The following table contains calculated values: the volume per atom, density and formation energy of 13 crystals that contain gallium, obtained with PBE in VASP 6.6.1.

```
crystal,volume per atom (Å³),density (g/cm³),formation energy (eV/atom)
Al3Ga2InN6 (P1),11.797,4.92,-0.8221
GaBSbP (Pmm2),19.434,4.98,0.1164
Al2GaBiSb4 (P-4m2),33.463,5.08,-0.0187
ScAl2GaIn2N6 (Cm),13.117,5.09,-0.7437
ScAl3Ga2N6 (C2/m),9.422,5.13,-0.8836
AlGaSbN (Pm),18.784,5.14,-0.1925
Ga5InSb3As3 (Cm),27.788,5.25,-0.2213
GaCd2CuSe4 (I-42m),26.120,5.36,-0.5325
YGa2N3 (P3m1),13.921,5.38,-0.6566
Ga6PN5 (Cm),13.087,5.49,-0.3174
Ga4N3F3 (C2),11.242,5.58,-1.0599
Al2GaSb3 (P-3m1),24.139,5.61,0.0464
GaNi2 (P6_3/mmc),11.926,8.68,-0.3265
```

In this table, the density and the volume per atom show no clear relation. Dividing the mean atomic mass, in u, by the volume per atom, in Å³, and multiplying by 1.6605 gives the density in g/cm³.

The density ranges from 4.92 g/cm³ for Al3Ga2InN6 to 8.68 g/cm³ for GaNi2. Al2GaBiSb4 (density 5.08 g/cm³, volume per atom 33.463 Å³) and AlGaSbN (density 5.14 g/cm³, volume per atom 18.784 Å³) agree closely in the first property and differ clearly in the second.